This table gives the band gaps for 20 crystals of three elements. The values come from calculations with rev-vdW-DF2, done in CP2K 2026.2. Before these calculations, the structures were relaxed with r2SCAN+D3(BJ). The mean atomic mass depends only on the formula, not on the calculations.

```
crystal          mean atomic mass (u)  band gap (eV)
AlB7P8 (Fmm2)                    21.9           0.59
HfPtSe4 (C2/m)                  114.9           0.00
Hf2Se3S (P3m1)                  104.3           0.48
NbMoSe4 (Cm)                     84.1           0.00
WMo3S8 (Imm2)                    60.7           0.88
AlB7As8 (Fmm2)                   43.9           0.49
ZrSiTe (P4/nmm)                  82.3           0.00
AlB7N8 (Fmm2)                    13.4           3.64
HfWS4 (P-6m2)                    81.8           0.00
W2Se3S (C2/m)                   106.1           0.91
BaSnF4 (P4/nmm)                  55.3           3.52
TaMo4Se10 (P1)                   90.3           0.00
ReWS4 (P-6m2)                    83.0           0.00
ReW3S8 (P-6m2)                   82.9           0.00
WTeSe (P6_3mc)                  130.1           0.79
Sn2SeS3 (P3m1)                   68.8           0.68
WSnS4 (P-6m2)                    71.8           0.00
W2Se3S (Cm)                     106.1           0.97
Sb2Te2Se (R3m)                  115.5           0.39
B2PN (P3m1)                      16.7           0.00
```

In this table, the band gap and the mean atomic mass show no clear relation. The mean band gap is 1.57 eV for the 3 crystals that contain aluminium. It is 0.51 eV for the remaining crystals.